## Computed elastic constant C44, maximum zone-centre phonon frequency without LO shift, lattice parameter a and density across crystals with the zinc-blende structure

The table below lists elastic constant C44, maximum zone-centre phonon frequency without LO shift, lattice parameter a and density for 11 crystals with the zinc-blende structure, all calculated with PBEsol in Quantum ESPRESSO 7.5.

```
crystal  C44 (GPa)  max. phonon at Γ, no LO shift (cm⁻¹)  a (Å)  density (g/cm³)
AgCl          3.82                                 144.1   5.89             4.66
CuBr         18.07                                 147.5   5.58             5.48
GePb         22.02                                 178.5   6.32             7.36
CuO          32.38                                 329.0   4.45             5.98
HfC          55.46                                 557.7   5.02            10.03
SiGe         69.86                                 406.5   5.54             3.94
ScN          70.14                                 502.1   4.84             3.45
InN          80.59                                 450.8   4.98             6.94
BSb         103.94                                 594.9   5.22             6.17
BP          187.69                                 811.1   4.52             3.00
SiC         243.79                                 789.0   4.36             3.22
```

The highest elastic constant C44 in the table belongs to SiC at 243.79 GPa, and the lowest to AgCl at 3.82 GPa. There is a tendency for elastic constant C44 and maximum zone-centre phonon frequency without LO shift to rise together: where the elastic constant C44 is higher, the maximum zone-centre phonon frequency without LO shift is usually higher too. An exception shows up with InN, whose elastic constant C44 of 80.59 GPa is higher than that of HfC (55.46 GPa). Its maximum zone-centre phonon frequency without LO shift, 450.8 cm⁻¹, is nonetheless lower than the 557.7 cm⁻¹ of HfC.